Calculated minimum direct gap, elastic constant C12, effective electron mass and effective hole mass across crystals of space group P-6m2

The table below collects the calculated minimum direct gap, elastic constant C12, effective electron mass and effective hole mass of 8 crystals of space group P-6m2, obtained with PBEsol in GPAW.

| crystal | minimum direct gap (eV) | C12 (GPa) | electron mass (mₑ) | hole mass (mₑ) |
|---|---|---|---|---|
| SrCaO2 | 3.295 | 72.9 | 0.8 | 0.8 |
| LuY2ScO6 | 3.224 | 142.3 | 0.9 | 1.1 |
| BaCaO2 | 2.854 | 70.9 | 0.6 | 0.9 |
| CuAgBi2O4 | 1.271 | 67.1 | 0.4 | 1.5 |
| KHfPBr2 | 1.038 | 58.5 | 1.3 | 1.1 |
| KSr2AsI2 | 0.976 | 18.9 | 0.2 | 1.1 |
| RbSr2AsI2 | 0.813 | 18.3 | 0.2 | 0.8 |
| CsSr2AsI2 | 0.594 | 17.5 | 0.3 | 0.8 |

Broadly, the minimum direct gap and the elastic constant C12 move in the same direction: the larger the one, the higher the other, with some exceptions. For SrCaO2, the minimum direct gap of 3.295 eV exceeds the 3.224 eV of LuY2ScO6, yet its elastic constant C12 is lower, 72.9 GPa against 142.3 GPa, contrary to the trend.

With 142.3 GPa, LuY2ScO6 has the highest elastic constant C12 in the table, and CsSr2AsI2 has the lowest, at 17.5 GPa. Averaged over the 3 crystals that contain arsenic, the elastic constant C12 comes to 18.2 GPa, while the others average 82.3 GPa. In the series KSr2AsI2 18.9 GPa, RbSr2AsI2 18.3 GPa, CsSr2AsI2 17.5 GPa, the elastic constant C12 decreases steadily from one member to the next.